# Computed formation energy, elastic constant C13, elastic constant C11 and elastic constant C44 of crystals of three elements

The values of formation energy, elastic constant C13, elastic constant C11 and elastic constant C44 shown here for 14 crystals of three elements come from PET-OMat-S calculations carried out in UPET.

```
crystal            formation energy (eV/atom)  C13 (GPa)  C11 (GPa)  C44 (GPa)
Zr2WN3 (P-3m1)                         -1.178      222.4      382.6        180
Fe2Co2Pt3 (I4mm)                       -0.112      166.4      305.7         97
Ir4SiGe (P-6m2)                        -0.132      164.4      289.8         65
Ti4VC5 (R-3m)                          -0.799      149.6      476.2        182
TiNb2N3 (I4/mmm)                       -1.209      148.8      446.1         60
Zr3CN (R3c)                            -1.096      108.4      302.7         96
Al2CuIr (P6_3mc)                       -0.535      106.2      234.1         33
Al3Cu2Ru (P4/mmm)                      -0.418      102.6      212.1         95
MgHf11Si8 (P4/m)                       -0.744       92.7      264.4        113
HfNb2C (P6_3/mmc)                      -0.310       91.0      169.6         23
Cu2PdSn (P-6m2)                         0.043       81.7       97.4         28
Zr2AlN (P6_3/mmc)                      -1.129       76.9      234.7         94
VCrBi2 (P-3m1)                          0.390       58.5       97.6         62
Ga2InAs3 (P6_3mc)                      -0.270       23.6       98.3         27
```

A higher elastic constant C13 tends to go with a higher elastic constant C11, although not in every case. One exception is Zr2WN3 against Ti4VC5: Zr2WN3 has the higher elastic constant C13 (222.4 GPa against 149.6 GPa), yet its elastic constant C11 is lower, at 382.6 GPa compared with 476.2 GPa.